## Density and lattice parameter a of crystals of space group F-43m that contain ruthenium

For 12 crystals of space group F-43m that contain ruthenium, density and lattice parameter a were computed. The method was PBE, and the program was VASP 6.6.1. The table shows the results.

| crystal | density (g/cm³) | a (Å) |
|---|---|---|
| RuSi4 | 4.45 | 6.824 |
| Cr5Ru | 8.18 | 6.643 |
| Pt2Ru | 15.27 | 5.979 |
| Al4RuGe | 4.86 | 7.275 |
| RuH4Cl | 5.04 | 5.699 |
| RuB4As | 6.41 | 6.103 |
| InRu2 | 9.43 | 6.067 |
| RuSi5 | 4.62 | 7.028 |
| HfRu5 | 12.21 | 7.188 |
| Ga4PtRu | 10.28 | 7.189 |
| GaIr4Ru | 16.25 | 7.269 |
| RhRu4Te | 10.90 | 7.282 |

RhRu4Te has the largest lattice parameter a in the table, 7.282 Å. The smallest lattice parameter a belongs to RuH4Cl, with 5.699 Å. In this table, the density does not follow the lattice parameter a in any clear way.

PBE usually gives volumes slightly larger than measured. Densities are therefore slightly too low.